## Crystals that contain oxygen, computed volume per atom and density

The table lists volume per atom and density for 9 crystals that contain oxygen, calculated with PBEsol in Quantum ESPRESSO 7.5. Atomic masses were taken from the formulas. They are not calculation output.

| crystal | structure | volume per atom (Å³) | density (g/cm³) | mean atomic mass (u) |
|---|---|---|---|---|
| SrTiSeO2 | Pmm2 | 17.38 | 4.7 | 49.3 |
| WO3 | P4/ncc | 13.46 | 7.2 | 58.0 |
| TaVO5 | P2_1/m | 12.80 | 5.8 | 44.6 |
| Sr2HfRuO6 | I4/m | 12.67 | 7.2 | 55.1 |
| KNaTa2O6 | P4/mmm | 12.38 | 7.0 | 52.0 |
| Ti2SO3 | Amm2 | 12.09 | 4.0 | 29.3 |
| Mg2Zn3O5 | R3m | 11.83 | 4.6 | 32.5 |
| Ca2TiSiO6 | P4/mmm | 10.21 | 4.1 | 25.2 |
| Zn2Co3O8 | P6_3mc | 9.69 | 5.7 | 33.5 |

In most pairs of crystals, the one with the larger volume per atom also has the higher mean atomic mass. An exception: SrTiSeO2 has a larger volume per atom than Sr2HfRuO6 (17.38 Å³, 12.67 Å³), while its mean atomic mass of 49.3 u is lower than the 55.1 u of Sr2HfRuO6. Likewise, TaVO5 does not follow the tendency when set against KNaTa2O6. Its volume per atom is larger (12.80 Å³ compared with 12.38 Å³), and still its mean atomic mass is lower (44.6 u compared with 52.0 u). At the top of the volume per atom range is SrTiSeO2 with 17.38 Å³. At the bottom is Zn2Co3O8 with 9.69 Å³. Some of these crystals exist only on paper. The calculations do not show which of them can be made.